# Nickel-doped crystals: change in volume per atom, distance to the site's neighbours and substitution energy

Below you will find 9 nickel-doped crystals, together with their change in volume per atom, distance to the site's neighbours and substitution energy. These numbers were calculated using UPET and PET-OMat-S.

| crystal | crystal structure | defect | change in volume (%) | mean distance to neighbours (Å) | substitution energy (eV) |
|---|---|---|---|---|---|
| ScTaFe2 | Heusler | Ni-doped, cell of 32 atoms | 0.29 | 2.6777 | -0.001 |
| Al5FeCu4 | P4/mmm | Ni-doped, cell of 40 atoms | 0.21 | 2.4863 | -0.317 |
| CoB | Pnma | Ni-doped, cell of 32 atoms | 0.13 | 2.1393 | 0.211 |
| TaCo3 | Cu3Au type | Ni-doped, cell of 32 atoms | 0.13 | 2.5789 | -0.178 |
| CdSiP2 | I-42d | Ni-doped, cell of 32 atoms | -0.40 | 2.2042 | 1.625 |
| V3Cu2 | I4/mmm | Ni-doped, cell of 25 atoms | -0.49 | 2.7091 | -0.463 |
| PdPt5Si3 | C2 | Ni-doped, cell of 36 atoms | -0.79 | 2.6665 | 0.414 |
| Cr4AlCuS8 | F-43m | Ni-doped, cell of 28 atoms | -1.11 | 2.3717 | 1.467 |
| TiSi | Cmmm | Ni-doped, cell of 32 atoms | -1.30 | 2.7027 | -0.455 |

The substitution energy ranges from -0.463 eV for Ni-doped V3Cu2 up to 1.625 eV for Ni-doped CdSiP2. In most cases, a crystal whose distance to the site's neighbours is larger has a lower substitution energy.

Compared with Ni-doped Al5FeCu4, Ni-doped ScTaFe2 has the larger distance to the site's neighbours (2.6777 Å against 2.4863 Å), yet its substitution energy of -0.001 eV is higher than the -0.317 eV of Ni-doped Al5FeCu4. Ni-doped Cr4AlCuS8 and Ni-doped CoB form another exception: Ni-doped Cr4AlCuS8 has the larger distance to the site's neighbours (2.3717 Å against 2.1393 Å), yet its substitution energy of 1.467 eV is higher than that of Ni-doped CoB, which is 0.211 eV. Each defect is neutral, and its energy is given for atoms exchanged with the pure elements.